**Crystals of space group R3c that contain oxygen: lattice parameter a, elastic constant C11 and elastic constant C33**

This table holds lattice parameter a, elastic constant C11 and elastic constant C33 for 6 crystals of space group R3c that contain oxygen. The values come from CHGNet 0.3.0 calculations run in the chgnet package.

| crystal | a (Å) | C11 (GPa) | C33 (GPa) |
|---|---|---|---|
| FeSbO3 | 5.61 | 122.80 | 87.3 |
| ScInO3 | 5.46 | 229.13 | 177.1 |
| VInO3 | 5.39 | 136.88 | 157.7 |
| LiNbO3 | 5.23 | 143.77 | 171.3 |
| LiTaO3 | 5.21 | 180.26 | 211.5 |
| AlFeO3 | 4.99 | 268.12 | 245.4 |

The elastic constant C33 and the elastic constant C11 tend to rise together: a higher elastic constant C33 usually comes with a higher elastic constant C11. Compare LiTaO3 with ScInO3. With 211.5 GPa, LiTaO3 has a higher elastic constant C33 than ScInO3 (177.1 GPa), and still its elastic constant C11 of 180.26 GPa is lower than that of ScInO3, which is 229.13 GPa. No crystal here exceeds the elastic constant C33 of AlFeO3, which is 245.4 GPa, and none falls below that of FeSbO3, which is 87.3 GPa.